Minimum direct gap and mean nearest-neighbour distance of crystals that contain silicon

The table below lists the minimum direct gap and mean nearest-neighbour distance of 7 crystals that contain silicon, all calculated with RPBE in GPAW 26.7.0.

| crystal | structure | minimum direct gap (eV) | mean nearest-neighbour distance (Å) |
|---|---|---|---|
| Si4GeSn | P3m1 | 0.285 | 2.42 |
| Si3Ge | P3m1 | 0.479 | 2.41 |
| SiC3 | P-4m2 | 1.795 | 1.71 |
| Si6GeSn | R3m | 0.313 | 2.44 |
| SiO2 | P3_221 | 5.919 | 1.64 |
| Si7Ge | Amm2 | 0.755 | 2.39 |
| Si3Sn | P-4m2 | 0.570 | 2.47 |

The minimum direct gap spans a range from 0.285 eV for Si4GeSn up to 5.919 eV for SiO2. On the whole, the mean nearest-neighbour distance is smaller where the minimum direct gap is larger. This is a tendency, not a strict law. One departure from the rule is found in Si3Sn, whose minimum direct gap of 0.570 eV is larger than the 0.285 eV of Si4GeSn, while its mean nearest-neighbour distance of 2.47 Å is larger than the 2.42 Å of Si4GeSn. It is useful to split the table. The 4 crystals that contain germanium average 0.458 eV in minimum direct gap, while the others average 2.761 eV.